Here are the calculated distance to the site's neighbours and change in volume per atom of 7 point defects in crystals that contain indium. Method: MACE-MPA-0, run in MACE.

```
crystal    crystal structure                                             defect  mean distance to neighbours (Å)  change in volume (%)
SrZrIn6               P4/mmm                                           4.17% Al                             3.24                  -0.8
GaInP2                 P-4m2                         Mg-doped, cell of 32 atoms                             2.53                  -0.7
InAs             zinc blende                                             25% Mg                             2.65                   0.0
InSb                   I-4m2  6.25% Sn, −0.8% biaxial strain in the (001) plane                             3.10                   0.2
Al2GaInN4                 Pm                                            6.25% C                             1.99                   0.5
Mg2InCuS4              I-42m                         Mn-doped, cell of 32 atoms                             2.42                   0.8
YScInN3                 Imm2     16.7% C, −1% biaxial strain in the (100) plane                             2.36                   1.2
```

In distance to the site's neighbours, Al2GaInN4 with 6.25% C sits at the bottom with 1.99 Å. SrZrIn6 with 4.17% Al sits at the top with 3.24 Å. In most cases, the crystal with the larger change in volume per atom has the smaller distance to the site's neighbours. Not all crystals follow this. InSb with 6.25% Sn has a larger change in volume per atom than Mg-doped GaInP2, 0.2 % against -0.7 %. Its distance to the site's neighbours, 3.10 Å, is still larger than the 2.53 Å of Mg-doped GaInP2.